**A computational survey of densities of states near the Fermi level in crystals that contain arsenic**

I calculated the densities of states near the Fermi level of 10 crystals that contain arsenic with r2SCAN in VASP and list the results in the table below. The mean atomic mass in the table is not a result of the calculations but follows directly from each formula.

| crystal | DOS within 0.2 eV of the Fermi level (states/eV per atom) | mean atomic mass (u) |
|---|---|---|
| RuAs (NiAs type) | 0.66 | 88.00 |
| RuAs (Pnma) | 0.67 | 88.00 |
| CaPd2As2 (I4/mmm) | 0.36 | 80.55 |
| VMoAs2 (P3m1) | 0.62 | 74.18 |
| SrMnNiAs2 (I-4m2) | 0.48 | 70.22 |
| InB4As5 (R3m) | 0.21 | 53.27 |
| AlGaAsN (Cm) | 0.11 | 46.41 |
| Be3InAs2P (P-6m2) | 0.29 | 46.10 |
| B5As4N (R3m) | 0.02 | 36.77 |
| AlBAsN (R3m) | 0.14 | 31.68 |

I find the highest density of states near the Fermi level for RuAs (Pnma) and the lowest for B5As4N, at 0.67 states/eV per atom and 0.02 states/eV per atom respectively. I observe a tendency for the mean atomic mass to increase along with the density of states near the Fermi level, with some exceptions. An exception: VMoAs2 has a higher density of states near the Fermi level than CaPd2As2 (0.62 states/eV per atom against 0.36 states/eV per atom), yet its mean atomic mass of 74.18 u is lower than the 80.55 u of CaPd2As2. Averaged over the 3 crystals that contain nitrogen, the density of states near the Fermi level is 0.09 states/eV per atom. The remaining crystals average 0.47 states/eV per atom.